Bulk modulus, mean nearest-neighbour distance and elastic constant C11 of crystals that contain antimony: calculated values

For 11 crystals that contain antimony, the bulk modulus, mean nearest-neighbour distance and elastic constant C11 were computed at the WC level with SIESTA. The values are given in the table.

\begin{tabular}{lrrr}
\hline
crystal & bulk modulus (GPa) & mean nearest-neighbour distance (Å) & C11 (GPa) \\
\hline
TaFeSb (half-Heusler) & 195 & 2.560 & 359.17 \\
NbFeSb (half-Heusler) & 182 & 2.563 & 337.13 \\
VFeSb (half-Heusler) & 171 & 2.492 & 301.20 \\
SrSb2O6 (P-31m) & 98 & 2.094 & 214.42 \\
Ca3SbN (Pm-3m) & 64 & 2.604 & 138.38 \\
ZnAlSbSe (R3m) & 54 & 2.531 & 92.86 \\
AlGa2Sb3 (I-4m2) & 53 & 2.666 & 99.02 \\
LiSbSe2 (R-3m) & 46 & 2.810 & 94.78 \\
CaLiSb (P4/nmm) & 39 & 2.946 & 88.27 \\
NaSbSe2 (R-3m) & 39 & 2.930 & 81.92 \\
Na4HgSb2 (R-3m) & 19 & 2.962 & 38.79 \\
\hline
\end{tabular}

Across the table, the elastic constant C11 and the bulk modulus mostly increased together. Against this tendency, the elastic constant C11 of AlGa2Sb3 (99.02 GPa) exceeded that of ZnAlSbSe (92.86 GPa), while the bulk modulus of AlGa2Sb3, at 53 GPa, was lower than that of ZnAlSbSe, at 54 GPa. Among these crystals, the bulk modulus was highest for TaFeSb, with 195 GPa, and lowest for Na4HgSb2, with 19 GPa. In the series VFeSb 171 GPa, NbFeSb 182 GPa, TaFeSb 195 GPa, where only one element changed down its group, the bulk modulus grew with each step.